The table below lists the substitution energy, distance to the site's neighbours and change in volume per atom of 8 point defects in crystals that contain nitrogen, all calculated with SevenNet-l3i5 in SevenNet.

| crystal | crystal structure | defect | substitution energy (eV) | mean distance to neighbours (Å) | change in volume (%) |
|---|---|---|---|---|---|
| ZrN | rock salt | O-doped, cell of 54 atoms | -1.4 | 2.339 | -0.1 |
| Zr2AlN | P6_3/mmc | O-doped, cell of 32 atoms | -1.3 | 2.302 | -0.5 |
| TaNbN2 | P-6m2 | C-doped, cell of 48 atoms | 1.0 | 2.203 | 0.2 |
| ZrHfN2 | P4/nmm | C-doped, cell of 32 atoms | 1.3 | 2.282 | 0.5 |
| HfNbCN | R3m | W-doped, cell of 28 atoms | 1.9 | 2.218 | -0.1 |
| ZrHfTiN3 | Imm2 | B-doped, cell of 30 atoms | 2.0 | 2.265 | 1.5 |
| InAlN2 | R3m | C-doped, cell of 28 atoms | 3.1 | 2.037 | 0.4 |
| AlN | rock salt | Sr-doped, cell of 54 atoms | 6.8 | 2.269 | 3.6 |

In general, the substitution energy is higher where the change in volume per atom is larger, with some exceptions. A case that does not fit is that of C-doped TaNbN2 and W-doped HfNbCN. The change in volume per atom is 0.2 % for C-doped TaNbN2 and -0.1 % for W-doped HfNbCN, and the substitution energy is 1.0 eV and 1.9 eV, so the crystal with the larger change in volume per atom here has the lower substitution energy.

The values of substitution energy span the interval between O-doped ZrN, at -1.4 eV, and Sr-doped AlN, at 6.8 eV. Grouping the table shows a difference in substitution energy: a mean of 0.2 eV for the 4 crystals that contain zirconium, and 3.2 eV for the rest.

These are neutral defects, and their energies assume that atoms are exchanged with the pure elements.